Crystals that contain oxygen: calculated transverse speed of sound, Young's modulus, static permittivity and longitudinal speed of sound

This table gives the transverse speed of sound, Young's modulus, static permittivity and longitudinal speed of sound of 14 crystals that contain oxygen, as obtained from PBEsol calculations carried out in VASP.

| crystal | structure | transverse speed of sound (km/s) | Young's modulus (GPa) | static relative permittivity | longitudinal speed of sound (km/s) |
|---|---|---|---|---|---|
| Al4CN2O | I-42m | 5.62 | 251.05 | 10 | 10.0 |
| SrLaTiAlO6 | F-43m | 4.54 | 300.79 | 55 | 7.8 |
| Li7VO6 | R3 | 4.36 | 132.44 | 26 | 7.9 |
| Al2O3 | Cmc2_1 | 4.12 | 111.33 | 6 | 7.5 |
| Sr2ScTaO6 | Fm-3m | 3.98 | 248.66 | 147 | 6.9 |
| Al3BiO6 | R3 | 3.88 | 247.48 | 21 | 7.0 |
| Mg3ZnSi2O8 | P-3m1 | 3.81 | 139.70 | 9 | 7.4 |
| Y3GaO6 | R3 | 3.32 | 161.74 | 17 | 6.5 |
| Sn2SO3 | R-3m | 2.93 | 114.82 | 9 | 5.1 |
| ZnGeSn2O6 | R3 | 2.82 | 140.86 | 39 | 6.0 |
| CaPbO3 | R-3 | 2.59 | 120.97 | 13 | 5.1 |
| GaPO4 | I-4 | 2.47 | 44.00 | 5 | 4.0 |
| Ti2GeO6 | C2 | 2.08 | 25.73 | 7 | 3.0 |
| KClO3 | R3m | 2.07 | 26.47 | 6 | 3.5 |

The transverse speed of sound ranges from 2.07 km/s for KClO3 to 5.62 km/s for Al4CN2O. In most cases, a higher longitudinal speed of sound goes together with a higher transverse speed of sound. Mg3ZnSi2O8 is an exception to this trend: its longitudinal speed of sound is higher than that of Sr2ScTaO6 (7.4 km/s against 6.9 km/s), yet its transverse speed of sound is lower (3.81 km/s against 3.98 km/s).